The table holds 12 crystals that contain ruthenium. It lists their volumes per atom. The unnamed code was used to compute these with PBE. The column for mean atomic mass needs no calculation. It follows directly from the formula.

| crystal | mean atomic mass (u) | volume per atom (Å³) |
|---|---|---|
| ZnRu2Te4 (I-4) | 111.1 | 28.8 |
| Ru2Mo (antifluorite) | 99.4 | 17.0 |
| Ru2Mo (P-3m1) | 99.4 | 14.5 |
| Ru3Mo2 (P-3m1) | 99.0 | 14.6 |
| Ru3Se (Cu3Au type) | 95.5 | 14.5 |
| Ru3As (Cu3Au type) | 94.5 | 14.2 |
| Ru3S (Cu3Au type) | 83.8 | 13.7 |
| KRu (rock salt) | 70.1 | 28.8 |
| Al4Ru3 (I4/mmm) | 58.7 | 13.7 |
| RuS2 (Pn-3m) | 55.1 | 21.4 |
| Na2Ru (Cmmm) | 49.0 | 21.9 |
| RuSi6 (P4/mmm) | 38.5 | 16.0 |

The volume per atom does not follow the mean atomic mass in any clear way here.